Maximum gap near the Fermi level and maximum atomic spin moment in point defects in crystals that contain oxygen, computed values

Below are maximum gap near the Fermi level and maximum atomic spin moment for 8 point defects in crystals that contain oxygen. All numbers come from HSE03 calculations run in the unnamed plane-wave code. Structures used here were first relaxed at the PBEsol level.

```
crystal	crystal structure	defect	max. gap near the Fermi level (eV)	max. spin moment of an atom (μB)
BaSrTi2O6	Cm	K-doped, cell of 40 atoms	3.12	0.1
ScZnAlO4	R3m	Cu-doped, −3% biaxial strain in the (0001) plane, cell of 28 atoms	2.96	0.6
Ba2ZrTiO6	P4mm	As-doped, cell of 40 atoms	1.29	0.3
AlGa2InO6	Cm	Cd-doped, cell of 30 atoms	3.00	0.3
Si2SnO6	C2	In-doped, cell of 36 atoms	4.44	0.1
ZrHfGe2O8	I-4	Ga-doped, cell of 24 atoms	5.24	0.1
BaScIO2	Cmcm	Te-doped, cell of 30 atoms	2.34	0.6
LaYCuAuO4	P-6m2	Mn-doped, cell of 48 atoms	0.86	3.3
```

- Crystals with a larger maximum atomic spin moment mostly have a smaller maximum gap near the Fermi level, though not in every case.
- Cu-doped ScZnAlO4 and As-doped Ba2ZrTiO6 go against this: Cu-doped ScZnAlO4 has the larger maximum atomic spin moment (0.6 μB against 0.3 μB), yet its maximum gap near the Fermi level is larger, 2.96 eV against 1.29 eV.
- Of all entries, Ga-doped ZrHfGe2O8 has the largest maximum gap near the Fermi level (5.24 eV) and Mn-doped LaYCuAuO4 the smallest (0.86 eV).